**Data set: crystals that contain zirconium and their effective electron mass and band gap**

Below are 12 crystals that contain zirconium. Their effective electron mass and band gap were computed at the AM05 level with SIESTA. The geometries used here come from an earlier relaxation with PBE.

\begin{tabular}{lrrr}
\hline
crystal & structure & electron mass (mₑ) & band gap (eV) \\
\hline
ZrSi2O6 & C222 & 0.762 & 5.2 \\
Zr3HfO8 & P-4m2 & 0.823 & 4.0 \\
ZrHf3O8 & P1 & 1.886 & 3.9 \\
Zr3HfO8 & P1 & 1.814 & 3.7 \\
ZrHfGe2O8 & I-4 & 0.779 & 3.7 \\
ZrSi5N8 & Pm & 1.107 & 2.4 \\
Zr2HfSiO8 & Cmmm & 0.772 & 2.3 \\
Ba2ZrTiO6 & Pmm2 & 0.673 & 2.2 \\
ZrSnPb2O6 & P4/mmm & 0.313 & 2.1 \\
ZrTiPb2O6 & P4/mmm & 0.753 & 1.7 \\
ZrHfGe2O8 & C2/m & 0.326 & 1.2 \\
Mg2ZrTiO6 & P4/mmm & 0.280 & 0.6 \\
\hline
\end{tabular}

There is a general trend between the effective electron mass and the band gap. It is not strict, but a larger effective electron mass mostly means a larger band gap. ZrSi5N8 and ZrSi2O6 run against this tendency. Although ZrSi5N8 has the larger effective electron mass (1.107 mₑ, compared with 0.762 mₑ for ZrSi2O6), its band gap of 2.4 eV is smaller than the 5.2 eV of ZrSi2O6. For ZrSi2O6 and Zr2HfSiO8, the effective electron mass is almost the same, at 0.762 mₑ and 0.772 mₑ. The band gap is clearly different. It is 5.2 eV for ZrSi2O6 and 2.3 eV for Zr2HfSiO8.